# Computed minimum direct gap, electron affinity and ionisation energy of films with (110) faces

For 15 films with (110) faces, we calculated the minimum direct gap, electron affinity and ionisation energy with HSE06@PBE in GPAW, and the results are collected below. The crystal structures were relaxed beforehand with r2SCAN.

| crystal | crystal structure | film | minimum direct gap (eV) | electron affinity (eV) | ionisation energy (eV) |
|---|---|---|---|---|---|
| SiO2(110) | rutile | 11.9 Å | 6.07 | 3.3 | 9.328 |
| GaP(110) | zinc blende | 7.7 Å | 2.56 | 3.9 | 5.810 |
| SiGe(110) | zinc blende | 3.9 Å, H-capped | 2.86 | 2.5 | 5.358 |
| Cs2Te3(110) | Cmc2_1 | 6.9 Å | 1.87 | 2.6 | 4.427 |
| Rb2SiF6(110) | Fm-3m | 8.9 Å | 8.63 | 1.2 | 9.864 |
| Cs2IBr(110) | P4/mmm | 9.3 Å | 4.50 | 1.3 | 5.784 |
| HfSnO4(110) | I4_1md | 9.6 Å | 4.12 | 5.0 | 9.071 |
| ZnO(110) | P4_2/mnm | 5.9 Å | 3.25 | 4.6 | 7.861 |
| CdS(110) | zinc blende | 6.2 Å | 2.63 | 3.9 | 6.536 |
| AlSb(110) | zinc blende | 6.6 Å | 1.07 | 4.6 | 5.250 |
| GaAs(110) | zinc blende | 10.2 Å | 1.70 | 3.9 | 5.283 |
| Pb2TeSe(110) | P4mm | 6.3 Å | 1.48 | 3.2 | 4.699 |
| ZrSiO4(110) | I4_1/amd | 9.4 Å | 6.39 | 2.7 | 9.060 |
| ZnTe(110) | zinc blende | 8.7 Å | 2.62 | 3.1 | 5.693 |
| AlAs(110) | zinc blende | 16.1 Å | 2.24 | 4.0 | 5.730 |

There is a general tendency here: where the ionisation energy is higher, the minimum direct gap is usually larger as well. This does not hold for GaP(110) and SiGe(110). The ionisation energy of GaP(110) is higher (5.810 eV against 5.358 eV), but its minimum direct gap of 2.56 eV is smaller than the 2.86 eV of SiGe(110). Likewise, ZnO(110) and Cs2IBr(110) do not follow the trend. The ionisation energy of ZnO(110) is higher, at 7.861 eV against 5.784 eV for Cs2IBr(110), yet the minimum direct gap of ZnO(110), 3.25 eV, is smaller than that of Cs2IBr(110), 4.50 eV. The mean ionisation energy is 8.830 eV for the 4 crystals that contain oxygen and 5.858 eV for all the others. The ionisation energy is highest for Rb2SiF6(110) and lowest for Cs2Te3(110), at 9.864 eV and 4.427 eV respectively.